Calculations with PBE+U in VASP 6.6.1 were carried out for 13 crystals that contain lead. The table gives the resulting net spin moment per atom, formation energy and volume per atom. Unlike the other columns, the mean atomic mass is not obtained from the calculations but from the composition.

| crystal | structure | mean atomic mass (u) | net moment per atom (μB) | formation energy (eV/atom) | volume per atom (Å³) |
|---|---|---|---|---|---|
| V2Cd2PbO8 | R-3m | 50.9 | 0.0 | -1.92 | 13.81 |
| Zr2V6PbO18 | P-1 | 36.4 | 0.0 | -2.51 | 11.58 |
| LaV2PbO6 | Cmmm | 54.4 | 0.0 | -2.66 | 12.39 |
| Mn4Fe3PbO12 | R-3 | 39.3 | 0.0 | -1.70 | 10.76 |
| NiPbO3 | R3c | 62.8 | 0.0 | -1.29 | 12.30 |
| VAlPbO4 | Cmce | 49.9 | 0.0 | -2.48 | 12.93 |
| Zn7NiPb2O10 | P3m1 | 54.5 | 0.1 | -1.51 | 13.86 |
| Na10EuPb12 | I-43m | 124.7 | 0.3 | -0.19 | 33.88 |
| FePbF4 | I4/mcm | 56.5 | 0.7 | -2.59 | 15.92 |
| LaMn2PbO6 | R32 | 55.2 | 0.7 | -2.34 | 12.18 |
| EuNi2Sn3Pb | Pnma | 119.0 | 1.0 | -0.27 | 22.12 |
| Gd4CoPb8 | Pmm2 | 180.4 | 2.2 | -0.27 | 28.07 |
| Eu2Ag2Pb | P4_2/mnm | 145.4 | 2.9 | -0.36 | 29.21 |

In most cases, a crystal with a higher mean atomic mass also has a larger volume per atom. Comparing NiPbO3 with V2Cd2PbO8 gives a counterexample. The mean atomic mass is higher for NiPbO3 (62.8 u against 50.9 u), while the volume per atom is smaller (12.30 Å³ against 13.81 Å³). The mean volume per atom is 28.40 Å³ among the 3 crystals that contain europium and 14.38 Å³ among those that do not.